Mean nearest-neighbour distance and formation energy for a set of crystals that contain zirconium

The following values of mean nearest-neighbour distance and formation energy were calculated for 13 crystals that contain zirconium with revTPSS, using VASP 6.6.1. No calculation is involved in the mean atomic mass, which is determined by the formula.

```
crystal               mean atomic mass (u)  mean nearest-neighbour distance (Å)  formation energy (eV/atom)
BaZrAl2O6 (I-42m)                     37.9                                 2.02                     −2.9931
ZrTi2VSi4 (Pmmm)                      43.8                                 2.58                     −0.5647
ZrMoN2 (P4/mmm)                       53.8                                 2.22                     −0.9722
Zr2AlC (P6_3/mmc)                     55.4                                 2.48                     −0.7641
BaZr2PbO6 (Amm2)                      62.3                                 2.19                     −2.9314
ZrHfTi2Si4Ge4 (C222)                  64.0                                 2.62                     −0.6267
ZrTiPb2O6 (P4/mmm)                    64.9                                 2.16                     −2.3807
PbZrO3 (P4mm)                         69.3                                 2.15                     −2.4956
Zr3Ga (Cu3Au type)                    85.8                                 3.05                     −0.3878
Zr3Ta2Si3 (P6_3/mcm)                  90.0                                 2.70                     −0.8790
Zr2Rh (I4/mcm)                        95.1                                 2.79                     −0.5444
ZrTe (rock salt)                     109.4                                 2.91                     −0.5758
ZrOs (CsCl type)                     140.7                                 2.82                     −0.5414
```

As a rule, though with exceptions, the crystals with a higher formation energy also have a larger mean nearest-neighbour distance. The tendency does not hold for ZrTi2VSi4 and Zr3Ta2Si3. Although ZrTi2VSi4 has the higher formation energy, −0.5647 eV/atom compared with −0.8790 eV/atom, its mean nearest-neighbour distance of 2.58 Å is smaller than the 2.70 Å of Zr3Ta2Si3. Of the crystals listed, Zr3Ga has the largest mean nearest-neighbour distance (3.05 Å) and BaZrAl2O6 the smallest mean nearest-neighbour distance (2.02 Å).